Calculated effective hole mass and band gap of crystals of space group Cc

The effective hole mass and band gap of 6 crystals of space group Cc are collected here. Each value is the result of a calculation with mBJ in VASP 6.6.1. Relaxation of the structures was done earlier, using PBE.

\begin{tabular}{lrr}
\hline
crystal & hole mass (mₑ) & band gap (eV) \\
\hline
TiSiN2O & 2.54 & 3.0 \\
AgHgAsS3 & 1.34 & 1.8 \\
ZrSiN2O & 2.51 & 4.2 \\
In4AsP3 & 0.24 & 1.1 \\
AlP3O9 & 3.66 & 7.9 \\
TaSbO5 & 4.28 & 3.2 \\
\hline
\end{tabular}

The band gap is largest for AlP3O9, at 7.9 eV, and smallest for In4AsP3, at 1.1 eV. There is a broad trend in the table. A larger band gap tends to go with a larger effective hole mass, though not in every case. ZrSiN2O and TiSiN2O go against this. Although ZrSiN2O has the larger band gap of the two (4.2 eV and 3.0 eV), its effective hole mass of 2.51 mₑ is smaller than the 2.54 mₑ of TiSiN2O.